**Densities of states near the Fermi level across crystals that contain molybdenum**

The table lists densities of states near the Fermi level for 7 crystals that contain molybdenum, calculated with PW91 in GPAW 26.7.0. The underlying structures come from a prior relaxation with rev-vdW-DF2. The mean atomic mass is not a calculated result but follows from the formula.

```
crystal    structure  mean atomic mass (u)  DOS within 0.2 eV of the Fermi level (states/eV per atom)
ReMoS4         P-6m2                  68.4                                                       0.62
ZrPtMoSe6         R3                  95.1                                                       0.43
ReMoSe4        P-6m2                  99.7                                                       0.62
TiMoTe4        P-6m2                 109.0                                                       0.33
TaMoTe3S        P3m1                 115.3                                                       0.56
TaMoTe4        P-6m2                 131.2                                                       0.54
ReMoTe4        P-6m2                 132.1                                                       0.62
```

Averaged over the 3 crystals that contain rhenium, the density of states near the Fermi level is 0.62 states/eV per atom. For the rest it is 0.47 states/eV per atom. The density of states near the Fermi level varies without clear regard to the mean atomic mass.